Films with (001) faces compared by work function, density of states near the Fermi level, surface energy and maximum atomic spin moment

For 10 films with (001) faces, the work function, density of states near the Fermi level, surface energy and maximum atomic spin moment were calculated in VASP at the PBEsol level and are listed below.

| crystal | crystal structure | film | work function (eV) | DOS within 0.2 eV of the Fermi level (states/eV per atom) | surface energy (J/m²) | max. spin moment of an atom (μB) |
|---|---|---|---|---|---|---|
| FeCo2(001) | I4/mmm | 15.9 Å | 4.690 | 1.137 | 3.1 | 2.461 |
| MnAs(001) | Pnma | 6.0 Å | 4.865 | 0.787 | 1.6 | 2.838 |
| MnAu2(001) | I4/mmm | 8.7 Å | 4.927 | 0.574 | 1.6 | 3.987 |
| CrFeSi2(001) | P2_1 | 9.0 Å | 4.746 | 0.895 | 3.0 | 1.716 |
| FeRu(001) | Fd-3m | 3.7 Å | 4.713 | 1.427 | 3.0 | 2.528 |
| FeNi(001) | C2/m | 12.8 Å | 4.245 | 0.914 | 2.8 | 2.874 |
| MnFe2(001) | Fmmm | 11.9 Å | 5.003 | 1.259 | 2.9 | 2.221 |
| Fe2Co3(001) | C2/m | 4.0 Å | 4.411 | 1.001 | 2.9 | 2.720 |
| Fe3Ni2(001) | Immm | 6.6 Å | 4.596 | 1.021 | 2.5 | 2.599 |
| CrFe2(001) | Fmmm | 17.8 Å | 4.818 | 1.088 | 2.9 | 1.986 |

As a general tendency, a larger maximum atomic spin moment goes with a lower surface energy in this table. One exception: FeRu(001) has the larger maximum atomic spin moment (2.528 μB against 1.986 μB for CrFe2(001)), yet its surface energy (3.0 J/m²) is higher than that of CrFe2(001) (2.9 J/m²).